The following table collects formation energy and mean nearest-neighbour distance for 17 crystals that contain germanium. These are calculated values, obtained with PBE using the unnamed plane-wave code.

```
crystal,formation energy (eV/atom),mean nearest-neighbour distance (Å)
ZrGe3O8 (P2/m),-1.9795,1.94
GeO2 (rutile),-1.5835,1.90
SiGe2PbO8 (Pmmm),-1.4213,1.90
ZnGeO2 (P4/nmm),-1.0278,2.07
ZrHfTi2Si3Ge (Pm),-0.7605,2.57
GeSnO2 (R-3m),-0.6994,2.44
TiCoGe (P-62m),-0.5951,2.47
Co2PdPtSi2Ge2 (Pm),-0.4464,2.36
TiGe2 (Cmcm),-0.4124,2.63
PtRu3SiGe3 (Pm),-0.3693,2.48
Si2Ge (I-4m2),0.0229,2.40
SiGe3 (P3m1),0.0336,2.45
SiGe5Sn4 (Imm2),0.0745,2.60
SiGe2Sn (R3m),0.0867,2.49
Si3GeSn2 (Cm),0.0963,2.47
SiGe2Pb (Pmn2_1),0.1896,2.51
SiGe2 (fluorite),0.3897,2.69
```

If we compare the formation energy with the mean nearest-neighbour distance, we see a general tendency for a higher formation energy to come with a larger mean nearest-neighbour distance. Si2Ge and ZrHfTi2Si3Ge are one example that goes against this tendency. Si2Ge has the higher formation energy (0.0229 eV/atom against -0.7605 eV/atom), but its mean nearest-neighbour distance is smaller: 2.40 Å against 2.57 Å.